This table gives calculated values of the band gap, volume per atom, formation energy and effective hole mass for 8 crystals that contain nitrogen. All values come from PBEsol calculations run in VASP 6.6.1.

| crystal | structure | band gap (eV) | volume per atom (Å³) | formation energy (eV/atom) | hole mass (mₑ) |
|---|---|---|---|---|---|
| CaSi6N8 | Imm2 | 3.10 | 11.8 | −1.230 | 1.51 |
| Sc2AlGa3N6 | Cm | 2.38 | 12.2 | −1.064 | 0.75 |
| Sc2AlInN4 | C2/m | 1.52 | 10.9 | −1.255 | 0.64 |
| Sc3GaInN5 | R3m | 1.03 | 11.1 | −1.222 | 0.58 |
| YAl7N8 | Cmmm | 3.12 | 9.1 | −1.332 | 0.56 |
| YSc2AlInN5 | Imm2 | 0.70 | 11.6 | −1.335 | 0.43 |
| YSc2InN4 | P4mm | 0.31 | 12.4 | −1.427 | 0.38 |
| Li2Mg2PN | R3m | 0.62 | 13.8 | −0.616 | 0.36 |

If you compare the band gap and the effective hole mass column, you will see that a larger band gap mostly goes with a larger effective hole mass. YAl7N8 and Sc2AlGa3N6 go against this tendency. The band gap is 3.12 eV for YAl7N8 and 2.38 eV for Sc2AlGa3N6, so it is larger for YAl7N8, but the effective hole mass of YAl7N8 is smaller: 0.56 mₑ compared with 0.75 mₑ.